Poisson's ratio, volume per atom and shear modulus of crystals of four elements from calculation

The following table reports calculated Poisson's ratio, volume per atom and shear modulus for 10 crystals of four elements, obtained with PBEsol in the unnamed code.

| crystal | structure | Poisson's ratio | volume per atom (Å³) | shear modulus (GPa) |
|---|---|---|---|---|
| Hf3TaSiC | Aem2 | 0.2263 | 15.656 | 121.82 |
| Ca3BPO3 | P6_3/mmc | 0.2283 | 16.088 | 46.52 |
| Al3BAs2P2 | Fmm2 | 0.2567 | 19.019 | 53.64 |
| TiTaAl5W | P4/mmm | 0.3037 | 15.634 | 63.70 |
| LiAlCo4Se8 | F-43m | 0.3138 | 18.177 | 35.90 |
| VMoSi2C4 | P3m1 | 0.3327 | 11.026 | 84.41 |
| Sc2FeGe2Sn4 | I4/mmm | 0.3331 | 20.781 | 30.87 |
| Mg2Zn3CdO6 | R3 | 0.3669 | 12.435 | 36.89 |
| Al2GaAg3Se6 | C2 | 0.3670 | 24.129 | 17.95 |
| CdHg2Se2S | Cmc2_1 | 0.3758 | 27.399 | 14.65 |

For the majority of entries, a crystal whose shear modulus is higher than that of another has a smaller volume per atom. This trend is not without exceptions. Hf3TaSiC has a higher shear modulus than Mg2Zn3CdO6 (121.82 GPa against 36.89 GPa), yet its volume per atom is larger (15.656 Å³ against 12.435 Å³).